Table: minimum direct gaps of crystals that contain tantalum

This table collects calculated minimum direct gaps for 9 crystals that contain tantalum. The calculations used HSE06 and were carried out in VASP. All structures had previously been relaxed with PBEsol. The mean atomic mass is computed from the formula and is not an output of the calculations.

| crystal | minimum direct gap (eV) | mean atomic mass (u) |
|---|---|---|
| KTaO3 (R-3) | 6.289 | 54 |
| ScTaO4 (P2/c) | 5.761 | 48 |
| TaAlO4 (P-42_1m) | 5.214 | 45 |
| TaNbIn2O8 (P2) | 5.150 | 53 |
| Sc3TaO7 (C222_1) | 5.071 | 39 |
| NaLiTaNbO6 (R3) | 4.631 | 40 |
| TaPb2BiO6 (I4/m) | 2.851 | 90 |
| Ba2ScTaO6 (P4/mmm) | 2.525 | 60 |
| TaVO5 (I4mm) | 1.310 | 45 |

The mean atomic mass and the minimum direct gap show no clear relation in this table.